The table below lists 11 films with (110) faces together with their work function and density of states near the Fermi level, all of which were calculated with PBE in CP2K 2026.2. The structures used here were not relaxed with the same method but had been relaxed beforehand with PBEsol.

\begin{tabular}{lrrrr}
\hline
crystal & crystal structure & film & work function (eV) & DOS within 0.2 eV of the Fermi level (states/eV per atom) \\
\hline
NiPtSiGe(110) & Pmm2 & 9.5 Å & 4.79 & 0.234 \\
Ga5Pt6Ge(110) & – & 10 Å, Ge at the surface & 4.82 & 0.390 \\
ZrTiN2(110) & P4/mmm & 6.6 Å & 2.48 & 0.417 \\
TiIrSi2(110) & Pmc2\_1 & 8.9 Å & 4.87 & 0.456 \\
MgNi2Sn(110) & Heusler & 8.6 Å & 4.18 & 0.566 \\
WSiGe(110) & I4mm & 11.5 Å & 4.31 & 0.612 \\
VNi2(110) & Immm & 10.2 Å & 4.87 & 0.915 \\
Al5Ni2IrRu2(110) & P4mm & 4.2 Å & 4.95 & 0.951 \\
ScRu(110) & CsCl type & 6.7 Å & 4.27 & 1.145 \\
Nb3Mo4(110) & C2/m & 4.4 Å & 4.08 & 1.213 \\
CuIr(110) & P4/mmm & 11.3 Å & 5.22 & 1.696 \\
\hline
\end{tabular}

The two ends of the table in density of states near the Fermi level are CuIr(110), with 1.696 states/eV per atom, and NiPtSiGe(110), with 0.234 states/eV per atom, the former having the highest density of states near the Fermi level and the latter the lowest density of states near the Fermi level. Comparing the density of states near the Fermi level with the work function across the table, we find no consistent pattern connecting them.